# Distance to the site's neighbours, change in volume per atom and gap between filled and empty levels of point defects in crystals that contain tantalum

The distance to the site's neighbours, change in volume per atom and gap between filled and empty levels below were calculated for 11 point defects in crystals that contain tantalum with r2SCAN, using the unnamed code.

| crystal | crystal structure | defect | mean distance to neighbours (Å) | change in volume (%) | gap between filled and empty levels (eV) |
|---|---|---|---|---|---|
| Ta2O5 | Pmmn | 25% Y | 2.221 | 4.0 | 2.194 |
| MgTa2O6 | P4_2/mnm | S-doped, cell of 36 atoms | 2.325 | 3.3 | 2.397 |
| K2TaSbO6 | P4/mmm | 8.33% N | 2.038 | 1.5 | 0.000 |
| Mg2TaN3 | C2/m | Zr-doped, cell of 36 atoms | 2.185 | 1.3 | 0.000 |
| Ba2LaTaO6 | R-3 | F-doped, cell of 30 atoms | 2.275 | 0.8 | 0.000 |
| TaNbP2 | Imm2 | Ge-doped, cell of 36 atoms | 2.591 | 0.6 | 0.000 |
| LaTa2AgO7 | I-4m2 | Nb-doped, cell of 44 atoms | 2.010 | 0.0 | 1.702 |
| TaNbO5 | Amm2 | W-doped, +2.4% biaxial strain in the (001) plane, cell of 28 atoms | 1.952 | -0.2 | 0.000 |
| LiTaO3 | R3c | 12.5% Ga | 1.971 | -0.3 | 0.675 |
| Li2TaNbO6 | R3 | Ti-doped, cell of 40 atoms | 1.977 | -0.5 | 0.000 |
| TaInO4 | P2/c | Ir-doped, cell of 24 atoms | 1.976 | -0.5 | 0.237 |

Change in volume per atom and distance to the site's neighbours mostly rise together: a larger change in volume per atom usually means a larger distance to the site's neighbours. One exception is Ta2O5 with 25% Y compared with Ge-doped TaNbP2: a larger change in volume per atom (4.0 % against 0.6 %), but a smaller distance to the site's neighbours (2.221 Å against 2.591 Å).